### Calculated volume per atom and formation energy for crystals of space group P6_3/mmc

I ran SevenNet-0 calculations in SevenNet for 14 crystals of space group P6_3/mmc and collected their volume per atom and formation energy in the table below. The mean atomic mass column comes straight from the formula, not from the calculations.

| crystal | mean atomic mass (u) | volume per atom (Å³) | formation energy (eV/atom) |
|---|---|---|---|
| Ba3CaNb2O9 | 52 | 16.258 | -2.9273 |
| Zr2TeC | 81 | 18.485 | -0.9308 |
| NdAuPb | 183 | 25.848 | -0.5943 |
| Nb2GaC | 67 | 14.785 | -0.5531 |
| V2GeC | 47 | 11.937 | -0.5503 |
| LiPt2Sn | 129 | 18.040 | -0.5077 |
| Pt2Sb3 | 151 | 22.867 | -0.4116 |
| TiMo2N | 63 | 13.136 | -0.3972 |
| TaNi3 | 89 | 12.251 | -0.3912 |
| Ba3LiN | 87 | 41.258 | -0.3147 |
| HfMn2 | 96 | 14.134 | -0.2745 |
| InCuSe2 | 84 | 27.206 | -0.2566 |
| V3Sn | 68 | 15.642 | -0.0333 |
| Rh3Ru | 102 | 14.193 | 0.0297 |

There is no clear tendency linking formation energy and mean atomic mass among these entries. Rh3Ru has the highest formation energy in the table, 0.0297 eV/atom, and Ba3CaNb2O9 has the lowest formation energy, -2.9273 eV/atom.